Calculated Poisson's ratio, Debye temperature and mean nearest-neighbour distance of crystals of three elements

The table lists 18 crystals of three elements with their Poisson's ratio, Debye temperature and mean nearest-neighbour distance. We calculate all values with PBE in Quantum ESPRESSO.

| crystal | structure | Poisson's ratio | elastic Debye temperature (K) | mean nearest-neighbour distance (Å) |
|---|---|---|---|---|
| Pb2TeSe | P4/mmm | 0.254 | 183.82 | 3.20 |
| Ba3MgS4 | Pm-3m | 0.259 | 273.46 | 3.13 |
| Ca2TeSe | P4/mmm | 0.232 | 277.27 | 3.10 |
| Sr4SeS3 | Pm-3m | 0.228 | 306.93 | 3.06 |
| YAuSn | half-Heusler | 0.291 | 239.04 | 2.92 |
| GaIn2Sb3 | P3m1 | 0.274 | 199.21 | 2.78 |
| Ge2PbS3 | P-3m1 | 0.219 | 315.95 | 2.78 |
| K2ReCl6 | Fm-3m | 0.283 | 153.75 | 2.64 |
| Zn3CdSe4 | P-43m | 0.318 | 240.18 | 2.52 |
| LiZnP | half-Heusler | 0.181 | 491.72 | 2.49 |
| Sc2GaN3 | P-3m1 | 0.280 | 674.47 | 2.21 |
| ScRu3C | Pm-3m | 0.253 | 554.69 | 2.21 |
| Ga3BP4 | P-43m | 0.221 | 501.00 | 2.18 |
| Be3HgS4 | P3m1 | 0.261 | 408.02 | 2.15 |
| Al2PN | P-4m2 | 0.276 | 649.94 | 2.08 |
| KNbO3 | R3m | 0.361 | 369.92 | 2.07 |
| HfTi2B6 | R-3m | 0.128 | 936.56 | 1.98 |
| AlInO3 | Cc | 0.303 | 415.79 | 1.84 |

The Debye temperature and the mean nearest-neighbour distance tend to move in opposite directions. A higher Debye temperature usually goes with a smaller mean nearest-neighbour distance. K2ReCl6 has a Debye temperature of 153.75 K and a mean nearest-neighbour distance of 2.64 Å. Ba3MgS4 has a higher Debye temperature, 273.46 K. Its mean nearest-neighbour distance, 3.13 Å, is nonetheless larger. This pair goes against the trend.

We see the same break with Sc2GaN3 and AlInO3. For Sc2GaN3, the Debye temperature is 674.47 K and the mean nearest-neighbour distance is 2.21 Å. For AlInO3, the Debye temperature is 415.79 K and the mean nearest-neighbour distance is 1.84 Å. So Sc2GaN3 has the higher Debye temperature, yet its mean nearest-neighbour distance is larger. The 4 crystals that contain selenium have a mean Debye temperature of 252.05 K. The others have a mean of 441.68 K.